**Computed lattice parameter a, Debye temperature, lattice parameter b and Fermi velocity of crystals of space group Pmmm**

The lattice parameter a, Debye temperature, lattice parameter b and Fermi velocity of 7 crystals of space group Pmmm, calculated at the LDA level with the unnamed code, are listed in the table.

| crystal | a (Å) | elastic Debye temperature (K) | b (Å) | mean Fermi velocity (×10⁵ m/s) |
|---|---|---|---|---|
| MnAlNiRh | 3.1446 | 435.72 | 3.90 | 4.371 |
| MnAlNiIr | 3.2689 | 396.97 | 3.86 | 3.699 |
| MnGaNiRh | 3.2840 | 419.79 | 3.82 | 4.008 |
| MnInNiRh | 3.4277 | 376.79 | 3.97 | 4.304 |
| InNiCuPd | 3.6389 | 360.85 | 3.76 | 5.087 |
| NiCuPdSb | 3.6816 | 298.48 | 3.75 | 4.579 |
| MnAlNiAu | 3.6887 | 370.72 | 3.70 | 2.164 |

The Debye temperatures range from 298.48 K for NiCuPdSb to 435.72 K for MnAlNiRh. In most cases, the Debye temperature is lower where the lattice parameter a is larger.

This tendency is not followed by MnGaNiRh and MnAlNiIr. Although the lattice parameter a of MnGaNiRh is larger (3.2840 Å against 3.2689 Å), its Debye temperature of 419.79 K is higher than the 396.97 K of MnAlNiIr. Averaged over the 3 crystals that contain rhodium, the Debye temperature amounts to 410.77 K. The average over the rest of the table is 356.75 K.